Below are 7 crystals of the CdI2 type. For each, the bulk modulus, electron mean free path at 300 K, lattice parameter c and c-axis phonon-limited resistivity at 300 K are given. The values come from r2SCAN calculations in the unnamed plane-wave code.

| crystal | bulk modulus (GPa) | electron mean free path at 300 K (nm) | c (Å) | c-axis phonon-limited resistivity at 300 K (μΩ cm) |
|---|---|---|---|---|
| TiMo2 | 207.93 | 4.8 | 2.8058 | 15.88 |
| TiW2 | 238.97 | 5.5 | 2.7705 | 16.24 |
| Hf2C | 148.16 | 6.1 | 5.3018 | 44.84 |
| Nb2Si | 155.14 | 8.0 | 5.3135 | 23.45 |
| Nb2C | 233.38 | 13.0 | 4.9824 | 20.43 |
| Ag2F | 95.95 | 15.9 | 5.7264 | 78.83 |
| SrSi2 | 59.93 | 17.9 | 5.1578 | 35.30 |

There is a negative tendency. Where the c-axis phonon-limited resistivity at 300 K is higher, the bulk modulus is mostly lower. Compare TiW2 and TiMo2. The c-axis phonon-limited resistivity at 300 K of TiW2 is higher: 16.24 μΩ cm against 15.88 μΩ cm. But its bulk modulus is higher: 238.97 GPa against 207.93 GPa. The bulk modulus is highest for TiW2, 238.97 GPa, and lowest for SrSi2, 59.93 GPa.